### Crystals of two elements: maximum zone-centre phonon frequency without LO shift, density of states near the Fermi level, formation energy and mean nearest-neighbour distance

Values for maximum zone-centre phonon frequency without LO shift, density of states near the Fermi level, formation energy and mean nearest-neighbour distance of 10 crystals of two elements come from LDA calculations run in CP2K.

<table>
<tr><th>crystal</th><th>structure</th><th>max. phonon at Γ, no LO shift (cm⁻¹)</th><th>DOS within 0.2 eV of the Fermi level (states/eV per atom)</th><th>formation energy (eV/atom)</th><th>mean nearest-neighbour distance (Å)</th></tr>
<tr><td>GePb3</td><td>C2/m</td><td>113.2</td><td>0.52</td><td>0.13</td><td>3.06</td></tr>
<tr><td>Cd2Ge</td><td>antifluorite</td><td>130.8</td><td>0.24</td><td>0.14</td><td>2.78</td></tr>
<tr><td>AlSb</td><td>P4/mmm</td><td>154.1</td><td>0.52</td><td>0.22</td><td>3.04</td></tr>
<tr><td>Ga3Ge</td><td>C2/m</td><td>200.6</td><td>0.40</td><td>0.10</td><td>2.64</td></tr>
<tr><td>MoSb</td><td>WC type</td><td>258.1</td><td>0.48</td><td>0.29</td><td>2.70</td></tr>
<tr><td>LaN2</td><td>fluorite</td><td>298.0</td><td>1.33</td><td>0.15</td><td>2.49</td></tr>
<tr><td>Al3S2</td><td>R32</td><td>347.2</td><td>0.38</td><td>−0.20</td><td>2.35</td></tr>
<tr><td>TiS2</td><td>CdI2 type</td><td>393.1</td><td>0.21</td><td>−1.55</td><td>2.38</td></tr>
<tr><td>TiSi</td><td>Pnma</td><td>467.8</td><td>0.29</td><td>−0.84</td><td>2.45</td></tr>
<tr><td>MoP</td><td>NiAs type</td><td>471.4</td><td>0.41</td><td>−0.69</td><td>2.43</td></tr>
</table>

Crystals with a higher formation energy mostly have a higher density of states near the Fermi level too. Cd2Ge breaks the pattern relative to MoP, with a higher formation energy (0.14 eV/atom vs −0.69 eV/atom) but a lower density of states near the Fermi level (0.24 states/eV per atom vs 0.41 states/eV per atom).

LaN2 and MoSb go against the trend too. The formation energy is higher for MoSb (0.29 eV/atom against 0.15 eV/atom), but the density of states near the Fermi level of MoSb is lower (0.48 states/eV per atom against 1.33 states/eV per atom). The density of states near the Fermi level ranges from 0.21 states/eV per atom for TiS2 to 1.33 states/eV per atom for LaN2.